Table of sheets that contain niobium with their computed mean nearest-neighbour distance and energy above the bulk

What you see in the table are the mean nearest-neighbour distance and energy above the bulk of 8 sheets that contain niobium, calculated with PET-OMat-S+D3(BJ) using UPET.

```
crystal	form	mean nearest-neighbour distance (Å)	energy above the bulk (J/m²)
NbBiSe2S2	2 layers	2.53	0.381
NbSeSBr2	single layer	2.47	0.294
LaNbN2Cl2	2 layers	2.33	0.315
Nb2O5	2 layers	1.86	0.544
NaLiNb2Br12	single layer	2.56	0.251
NbBiC2	single layer	2.13	0.567
NbSe2Br2	2 layers	2.55	0.309
Nb3Br8	3 layers	2.63	0.274
```

The mean nearest-neighbour distance spans from 1.86 Å for Nb2O5 up to 2.63 Å for Nb3Br8. As a rough pattern, crystals with a larger mean nearest-neighbour distance tend to have a lower energy above the bulk, though not every pair follows it. NbBiSe2S2 and NbSeSBr2 go against the trend. NbBiSe2S2 has the larger mean nearest-neighbour distance of the two (2.53 Å versus 2.47 Å), but its energy above the bulk of 0.381 J/m² is higher than the 0.294 J/m² we get for NbSeSBr2. NbBiSe2S2 and NaLiNb2Br12 have nearly the same mean nearest-neighbour distance, 2.53 Å and 2.56 Å, but their energy above the bulk differs clearly: 0.381 J/m² against 0.251 J/m².